Listed here are 11 sheets that contain tin together with their mean nearest-neighbour distance, band gap and layer spacing. The values were computed with PBE+D3(BJ) in CP2K 2026.2.

```
crystal                     form  mean nearest-neighbour distance (Å)  band gap (eV)  layer spacing (Å)
SnPbI4                  2 layers                               3.2243            2.2               7.09
SnSe2                   4 layers                               2.7478            0.5               5.95
SnSeS                   5 layers                               2.6638            0.2               5.81
GeSn2Se6                2 layers                               2.6533            0.2               5.88
Sn2SeS3                 2 layers                               2.6304            1.0               5.74
Sn3Se2S4                2 layers                               2.6263            0.9               5.81
SnS2                    3 layers                               2.5996            1.3               5.70
GeSn3S8                 2 layers                               2.5295            1.1               5.67
GeSnS4                  2 layers                               2.4694            0.9               5.71
SnO2      turned 180°, O over Sn                               2.1414            1.7               4.21
CuSnO2                  2 layers                               2.0398            0.0               4.24
```

The mean nearest-neighbour distance ranges from 2.0398 Å for CuSnO2 to 3.2243 Å for SnPbI4. The data show that a larger mean nearest-neighbour distance is usually found alongside a larger layer spacing. An exception is found in GeSn2Se6 and SnSeS: the layer spacing of GeSn2Se6 is larger (5.88 Å against 5.81 Å), but its mean nearest-neighbour distance of 2.6533 Å is smaller than the 2.6638 Å of SnSeS.